All 7 crystals that contain arsenic in the table were run with r2SCAN+D4 in VASP, and the columns give bulk modulus, Debye temperature and Poisson's ratio.

```
crystal              bulk modulus (GPa)  elastic Debye temperature (K)  Poisson's ratio
AlB2AsP2 (I-4m2)                    128                          711.7           0.1951
Ga2AsN (P-4m2)                      115                          432.6           0.2663
In2AsP (R-3m)                        81                          282.2           0.3059
GaAlAs2 (P3m1)                       77                          369.4           0.2545
GaAs (zinc blende)                   75                          347.7           0.2407
AlGaIn2As2P2 (Pmm2)                  73                          332.5           0.2737
AlGaIn2As4 (Pmm2)                    68                          301.3           0.2716
```

Of all entries, AlB2AsP2 shows the highest Debye temperature, 711.7 K, and In2AsP the lowest, 282.2 K. By and large, the Debye temperature is lower for crystals whose Poisson's ratio is higher.

Not every crystal follows the trend. For Ga2AsN the Poisson's ratio is 0.2663, higher than the 0.2407 of GaAs, and still its Debye temperature (432.6 K) is higher than that of GaAs (347.7 K). Splitting the table, the 3 crystals that contain indium average 305.3 K in Debye temperature, and the others 465.4 K.